Table of density, density of states near the Fermi level and volume per atom, crystals of space group Imm2

Calculated density, density of states near the Fermi level and volume per atom for 10 crystals of space group Imm2 follow. Method: PBEsol, program: SIESTA 5.4.2. The mean atomic mass column comes from the chemical formula, not from the calculations.

```json
[
  {"crystal": "Ta2W2CN3", "mean atomic mass (u)": 98.0, "density (g/cm³)": 15.55, "DOS within 0.2 eV of the Fermi level (states/eV per atom)": 0.258, "volume per atom (Å³)": 10.460},
  {"crystal": "GePb8C", "mean atomic mass (u)": 174.2, "density (g/cm³)": 8.40, "DOS within 0.2 eV of the Fermi level (states/eV per atom)": 0.356, "volume per atom (Å³)": 34.422},
  {"crystal": "GeSnPb", "mean atomic mass (u)": 132.8, "density (g/cm³)": 6.63, "DOS within 0.2 eV of the Fermi level (states/eV per atom)": 0.147, "volume per atom (Å³)": 33.294},
  {"crystal": "Ge3Sn4Pb3", "mean atomic mass (u)": 131.4, "density (g/cm³)": 6.50, "DOS within 0.2 eV of the Fermi level (states/eV per atom)": 0.186, "volume per atom (Å³)": 33.563},
  {"crystal": "GeSnC", "mean atomic mass (u)": 67.8, "density (g/cm³)": 6.42, "DOS within 0.2 eV of the Fermi level (states/eV per atom)": 0.322, "volume per atom (Å³)": 17.537},
  {"crystal": "VMoP2", "mean atomic mass (u)": 52.2, "density (g/cm³)": 6.36, "DOS within 0.2 eV of the Fermi level (states/eV per atom)": 0.519, "volume per atom (Å³)": 13.641},
  {"crystal": "ZnCdNiO3", "mean atomic mass (u)": 47.4, "density (g/cm³)": 6.15, "DOS within 0.2 eV of the Fermi level (states/eV per atom)": 0.265, "volume per atom (Å³)": 12.810},
  {"crystal": "KYNiO3", "mean atomic mass (u)": 39.1, "density (g/cm³)": 5.12, "DOS within 0.2 eV of the Fermi level (states/eV per atom)": 0.278, "volume per atom (Å³)": 12.684},
  {"crystal": "SiGeSn", "mean atomic mass (u)": 73.1, "density (g/cm³)": 4.72, "DOS within 0.2 eV of the Fermi level (states/eV per atom)": 0.074, "volume per atom (Å³)": 25.741},
  {"crystal": "Si4Ge3Sn3", "mean atomic mass (u)": 68.6, "density (g/cm³)": 4.51, "DOS within 0.2 eV of the Fermi level (states/eV per atom)": 0.069, "volume per atom (Å³)": 25.254}
]
```

Crystals with a larger volume per atom mostly have a higher mean atomic mass as well. Compare GeSnC and Ta2W2CN3: volume per atom is 17.537 Å³ and 10.460 Å³, mean atomic mass is 67.8 u and 98.0 u. So GeSnC has the larger volume per atom but the lower mean atomic mass. Mean volume per atom: 33.760 Å³ for the 3 crystals that contain lead, 16.875 Å³ for the rest.